This table holds calculated maximum shift of a host atom, outward shift of the neighbours and gap between filled and empty levels for 9 point defects in crystals that contain oxygen. The method is PBEsol, the program VASP 6.6.1.

| crystal | crystal structure | defect | max. shift of a host atom (Å) | mean outward shift of neighbours (Å) | gap between filled and empty levels (eV) |
|---|---|---|---|---|---|
| CrGaO3 | R32 | Ga-on-Cr antisite, cell of 40 atoms | 0.021 | 0.0 | 1.61 |
| HfSiO4 | I4_1/amd | Si-on-Hf antisite, cell of 36 atoms | 0.405 | 0.0 | 3.37 |
| GaIn3Cu4O8 | P-3m1 | In vacancy (site 2 of 2), cell of 47 atoms | 0.245 | 0.2 | 0.00 |
| Mg2ZnCdO4 | R-3m | Cd vacancy, cell of 31 atoms | 0.101 | 0.1 | 0.00 |
| SiGeSn2O8 | Pm | Sn-on-Ge antisite, cell of 48 atoms | 0.129 | 0.1 | 1.64 |
| AlBiO3 | R3c | Al vacancy, cell of 39 atoms | 0.411 | 0.2 | 0.00 |
| AlAsO4 | I-4 | As-on-Al antisite, cell of 30 atoms | 0.731 | 0.0 | 2.91 |
| LiBO2 | P2_1/c | Li vacancy, cell of 31 atoms | 0.290 | 0.1 | 0.00 |
| Si2GeSnO8 | Cmm2 | Ge-on-Si antisite (site 1 of 2), cell of 24 atoms | 0.086 | 0.1 | 2.35 |

As a rule, where the gap between filled and empty levels is larger, the outward shift of the neighbours is smaller. Compare the Ge-on-Si antisite in Si2GeSnO8 with the Ga-on-Cr antisite in CrGaO3: gap between filled and empty levels 2.35 eV against 1.61 eV, outward shift of the neighbours 0.1 Å against 0.0 Å. The gap between filled and empty levels of the Ge-on-Si antisite in Si2GeSnO8 is larger, and still its outward shift of the neighbours is larger. Similar gap between filled and empty levels does not mean similar outward shift of the neighbours: the Ga-on-Cr antisite in CrGaO3 and the Sn-on-Ge antisite in SiGeSn2O8 have 1.61 eV and 1.64 eV, but 0.0 Å and 0.1 Å. The mean gap between filled and empty levels is 2.45 eV among the 3 crystals that contain silicon and 0.75 eV among the rest.